Density of states near the Fermi level and maximum atomic spin moment for a set of films that contain cobalt

For 10 films that contain cobalt, the density of states near the Fermi level and maximum atomic spin moment were calculated with r2SCAN+rVV10. The calculations were run in the unnamed code, and the results are collected in the table below. Each crystal structure had first been relaxed using PBEsol.

```
crystal          crystal structure                     film  DOS within 0.2 eV of the Fermi level (states/eV per atom)  max. spin moment of an atom (μB)
CoRu(110)                   P4/mmm                   10.8 Å                                                       1.16                              1.86
CoNiRu(100)                 P2_1/m                    8.7 Å                                                       1.12                              2.03
Co4Pd2Pt(100)                    –  10 Å, Pt at the surface                                                       0.83                              2.16
Co4Pd3(100)                      –  10 Å, Pd at the surface                                                       0.82                              2.15
Co2Ni2Cu(10-11)               R-3m                    4.2 Å                                                       0.79                              2.04
Co3B(001)                     Pnma                    4.3 Å                                                       0.70                              1.82
Co2Cu(001)                    P2/m                   12.1 Å                                                       0.64                              1.97
MnCo2Si(110)               Heusler                    5.9 Å                                                       0.53                              3.60
CaCo2P2(100)                I4/mmm                    7.6 Å                                                       0.48                              0.00
CoCu5Pt(010)                    Cm                    5.2 Å                                                       0.40                              1.99
```

The density of states near the Fermi level ranges from 0.40 states/eV per atom for CoCu5Pt(010) to 1.16 states/eV per atom for CoRu(110). In this table, the density of states near the Fermi level and the maximum atomic spin moment show no clear relation.